**Ruthenium-doped crystals that contain oxygen: change in volume per atom, distance to the site's neighbours, maximum atomic spin moment and maximum gap near the Fermi level**

The table below lists the change in volume per atom, distance to the site's neighbours, maximum atomic spin moment and maximum gap near the Fermi level of 6 ruthenium-doped crystals that contain oxygen, all calculated with r2SCAN in the unnamed code.

| crystal | crystal structure | defect | change in volume (%) | mean distance to neighbours (Å) | max. spin moment of an atom (μB) | max. gap near the Fermi level (eV) |
|---|---|---|---|---|---|---|
| V2O5 | Pmmn | Ru-doped, cell of 28 atoms | -0.4 | 1.89 | 0.4 | 0.91 |
| LaNbO4 | I4_1/a | Ru-doped, cell of 48 atoms | 0.0 | 1.83 | 0.5 | 1.52 |
| ZrO2 | P4_2/nmc | Ru-doped, cell of 48 atoms | 0.7 | 1.97 | 1.3 | 0.81 |
| SnO2 | P4_2/mnm | Ru-doped, cell of 24 atoms | -1.4 | 2.01 | 1.3 | 0.93 |
| LiNbO3 | R-3 | Ru-doped, cell of 40 atoms | -0.9 | 1.97 | 1.7 | 1.77 |
| LiLa2FeO6 | R-3 | Ru-doped, cell of 40 atoms | 2.0 | 1.94 | 2.5 | 0.85 |

By and large, the larger the change in volume per atom, the smaller the maximum gap near the Fermi level. The tendency has exceptions, among them Ru-doped LaNbO4 and Ru-doped V2O5. Although the change in volume per atom of Ru-doped LaNbO4 is larger, at 0.0 % against -0.4 %, its maximum gap near the Fermi level is larger: 1.52 eV against 0.91 eV. Ru-doped LiNbO3 tops the list for maximum gap near the Fermi level with 1.77 eV, while Ru-doped ZrO2 comes last with 0.81 eV.